Computed band gaps for crystals that contain germanium

The band gaps shown here for 11 crystals that contain germanium come from PBE+D3(BJ) calculations run in GPAW 26.7.0. These calculations start from structures that were relaxed with PBEsol beforehand. No calculation is needed for the mean atomic mass, since the formula fixes it.

\begin{tabular}{lrr}
\hline
crystal & band gap (eV) & mean atomic mass (u) \\
\hline
GeSn (wurtzite) & 0.0 & 95.67 \\
GeSn2C (P3m1) & 0.0 & 80.52 \\
Si2GeSnC2 (P3m1) & 0.0 & 45.26 \\
Li4HgGeO4 (C2/m) & 0.0 & 36.50 \\
Li4ZnAg2Ge (R3m) & 0.0 & 47.69 \\
Cs2GeSnI6 (P4/m) & 0.2 & 121.86 \\
SiGe2SnO8 (Immm) & 1.8 & 35.00 \\
ZnGeN2 (Pna2\_1) & 1.9 & 41.51 \\
SiGeSn2O8 (P1) & 2.3 & 38.84 \\
SiGeO4 (F-43m) & 4.3 & 27.45 \\
Si3GeO8 (R3m) & 4.8 & 23.74 \\
\hline
\end{tabular}

Crystals with a larger band gap tend to have a lower mean atomic mass. Cs2GeSnI6 and Si2GeSnC2 go against the trend. With 0.2 eV against 0.0 eV, Cs2GeSnI6 has the larger band gap, yet its mean atomic mass of 121.86 u is higher than the 45.26 u of Si2GeSnC2. On average, the band gap is 2.6 eV for the 5 crystals that contain oxygen and 0.3 eV for the rest.

Band gaps from PBE+D3(BJ) tend to be smaller than those found by measurement.